## Crystals of space group F-43m and their calculated elastic constant C11, Poisson's ratio, shear modulus and maximum zone-centre phonon frequency without LO shift

For 8 crystals of space group F-43m, the elastic constant C11, Poisson's ratio, shear modulus and maximum zone-centre phonon frequency without LO shift were obtained from PET-MAD-S 1.6 calculations carried out in UPET 0.3.1, and the results are compiled below.

\begin{tabular}{lrrrr}
\hline
crystal & C11 (GPa) & Poisson's ratio & shear modulus (GPa) & max. phonon at Γ, no LO shift (cm⁻¹) \\
\hline
Zn4SeO7 & 152.8 & 0.39 & 31.0 & 672.5 \\
LiTlGeF6 & 36.0 & 0.42 & 6.3 & 580.9 \\
In5AuS8 & 88.3 & 0.36 & 21.7 & 360.9 \\
Cu4PdSn & 160.7 & 0.36 & 36.5 & 331.4 \\
LiCdPdSn & 90.2 & 0.33 & 28.8 & 310.5 \\
TiAlCuW & 169.5 & 0.40 & 33.4 & 283.1 \\
Li2HgSn & 43.1 & 0.38 & 11.0 & 277.6 \\
Na2AuSn & 60.5 & 0.31 & 19.0 & 207.2 \\
\hline
\end{tabular}

Among the crystals listed, Cu4PdSn exhibits the highest shear modulus, at 36.5 GPa, while LiTlGeF6 exhibits the lowest, at 6.3 GPa. A higher elastic constant C11 is generally accompanied by a higher shear modulus, although the trend is not strict. This tendency is not followed by TiAlCuW and Cu4PdSn. Although the elastic constant C11 of TiAlCuW is higher (169.5 GPa against 160.7 GPa), its shear modulus of 33.4 GPa is lower than the 36.5 GPa of Cu4PdSn. A mean shear modulus of 15.4 GPa is found for the 3 crystals that contain lithium, and of 28.3 GPa for the others.